Using Quantum ESPRESSO 7.5 at the PBE level, the formation energy, density of states near the Fermi level and mean nearest-neighbour distance were obtained for 11 crystals of three elements. They are listed below. The mean atomic mass is not a calculated result. It follows from the formula.

```
crystal          structure  mean atomic mass (u)  formation energy (eV/atom)  DOS within 0.2 eV of the Fermi level (states/eV per atom)  mean nearest-neighbour distance (Å)
AgPtRu3                R3m                   121                        0.23                                                        1.1                               2.6627
Ta2NbRu3            P4/mmm                   126                       −0.30                                                        0.7                               2.7107
Sc3RuC4               Immm                    35                       −0.54                                                        0.4                               1.8843
TiVC2                 R-3m                    31                       −0.71                                                        0.4                               2.1062
V4HCl                  P-1                    40                        0.06                                                        0.7                               2.1483
InFeO3    cubic perovskite                    44                       −1.00                                                        0.5                               2.0536
V6FeNi                Pm-3                    53                       −0.18                                                        0.9                               2.3798
NiIrGe2             Pmn2_1                    99                       −0.33                                                        0.2                               2.4279
Hf5CN4                I4/m                    96                       −1.62                                                        0.3                               2.2664
Al2CuIr             P4/mmm                    77                       −0.56                                                        0.3                               2.5929
Zr3VN                 Cmcm                    68                       −0.64                                                        0.8                               2.3952
```

Crystals with a higher mean atomic mass mostly have a larger mean nearest-neighbour distance as well. The tendency does not hold for Hf5CN4 and Zr3VN. Although Hf5CN4 has the higher mean atomic mass of the two (96 u, 68 u), its mean nearest-neighbour distance of 2.2664 Å is smaller than the 2.3952 Å of Zr3VN.